## Results for crystals of two elements: formation energies

The table below lists the formation energies of 15 crystals of two elements, calculated with PBE+D3(BJ) in the unnamed code. The mean atomic mass is obtained from the composition and does not depend on the calculations.

| crystal | structure | formation energy (eV/atom) | mean atomic mass (u) |
|---|---|---|---|
| LiF | zinc blende | −2.994 | 13.0 |
| CaO | CsCl type | −2.642 | 28.0 |
| KF | CsCl type | −2.730 | 29.0 |
| NaCl | zinc blende | −1.847 | 29.2 |
| NiAl | CsCl type | −0.692 | 42.8 |
| SbO2 | C2/c | −1.395 | 51.3 |
| RuAl | CsCl type | −0.672 | 64.0 |
| CuZn | CsCl type | −0.098 | 64.5 |
| RhAl | CsCl type | −1.117 | 64.9 |
| CsH | rock salt | −0.224 | 67.0 |
| SnS | Cmcm | −0.514 | 75.4 |
| IrAl | CsCl type | −0.965 | 109.6 |
| InSb | Cmcm | −0.016 | 118.3 |
| PbSe | Cmcm | −0.518 | 143.1 |
| PbTe | zinc blende | −0.080 | 167.4 |

As a rule, the crystals whose formation energy is higher are also those whose mean atomic mass is higher. The tendency is not without exceptions. The tendency does not hold for CuZn and IrAl: with −0.098 eV/atom the formation energy of CuZn is higher than the −0.965 eV/atom of IrAl, while the mean atomic mass of CuZn, 64.5 u, is lower than that of IrAl, 109.6 u.